This table holds calculated values of the maximum gap near the Fermi level, change in volume per atom and substitution energy for 11 yttrium-doped crystals, obtained with r2SCAN in VASP 6.6.1.

| crystal | crystal structure | defect | max. gap near the Fermi level (eV) | change in volume (%) | substitution energy (eV) |
|---|---|---|---|---|---|
| LaNbO4 | C2/c | Y-doped, cell of 24 atoms | 4.19 | -3.0 | 0.0 |
| ScTaO4 | P2/c | Y-doped, cell of 24 atoms | 4.64 | 2.3 | -0.2 |
| KLaSiS4 | P2_1/m | Y-doped, cell of 28 atoms | 3.07 | -1.0 | 0.5 |
| BaF2 | fluorite | Y-doped, cell of 24 atoms | 6.63 | -3.9 | 1.6 |
| SrF2 | fluorite | Y-doped, cell of 24 atoms | 7.27 | -0.5 | 2.1 |
| Hf2Si3C5 | P3m1 | Y-doped, cell of 40 atoms | 1.18 | 1.1 | 2.5 |
| ThSiO4 | I4_1/amd | Y-doped, cell of 48 atoms | 5.66 | -0.9 | 3.7 |
| InCuSe2 | I-42d | Y-doped, cell of 32 atoms | 0.22 | 1.0 | -2.5 |
| BaH2 | Pnma | Y-doped, cell of 24 atoms | 2.59 | -6.2 | 0.7 |
| La2O3 | P-3m1 | Y-doped, cell of 30 atoms | 4.28 | -1.5 | -0.1 |
| LiZrAlPd | F-43m | Y-doped, cell of 32 atoms | 0.88 | 1.7 | 0.4 |

In this table, the change in volume per atom does not follow the maximum gap near the Fermi level in any clear way. The change in volume per atom ranges from -6.2 % for Y-doped BaH2 to 2.3 % for Y-doped ScTaO4. Defect energies refer to neutral defects, with atoms exchanged with the pure elements.